# Ionisation energy, surface energy and minimum direct gap for a set of films that contain tellurium

Calculations with PBEsol in VASP provided the ionisation energy, surface energy and minimum direct gap of the 11 films that contain tellurium in the table.

| crystal | crystal structure | film | ionisation energy (eV) | surface energy (J/m²) | minimum direct gap (eV) |
|---|---|---|---|---|---|
| Cd3Te2Se(100) | Imm2 | 4.5 Å | 5.48 | 0.242 | 1.969 |
| MgCdTeS(11-20) | P3m1 | 8.6 Å | 5.85 | 0.275 | 1.887 |
| GaCuTe2(110) | I-42d | 4.2 Å | 5.02 | 0.347 | 1.387 |
| AlAgTe2(11-20) | P3m1 | 8.8 Å | 5.30 | 0.100 | 1.343 |
| Mg5TeS4(100) | I-4m2 | 4.1 Å | 4.48 | 0.458 | 1.229 |
| CdTe(10-10) | P3_121 | 9.1 Å | 5.01 | 0.402 | 0.617 |
| GeSnTeSe(110) | P4mm | 11.8 Å | 4.37 | 0.216 | 0.590 |
| SnPbTeS(11-20) | R3m | 6.5 Å | 4.42 | 0.435 | 0.538 |
| Ge3SnTe4(010) | Cm | 4.2 Å | 4.40 | 0.279 | 0.481 |
| PdPtTe4(010) | P2_1/c | 6.8 Å | 4.89 | 0.341 | 0.328 |
| GeSn4Te5(100) | I4 | 4.9 Å | 4.28 | 0.352 | 0.238 |

Crystals with a higher ionisation energy tend to have a larger minimum direct gap, although not without exception. Although the ionisation energy of PdPtTe4(010) (4.89 eV) is higher than that of GeSnTeSe(110) (4.37 eV), the minimum direct gap of PdPtTe4(010) (0.328 eV) is smaller than that of GeSnTeSe(110) (0.590 eV).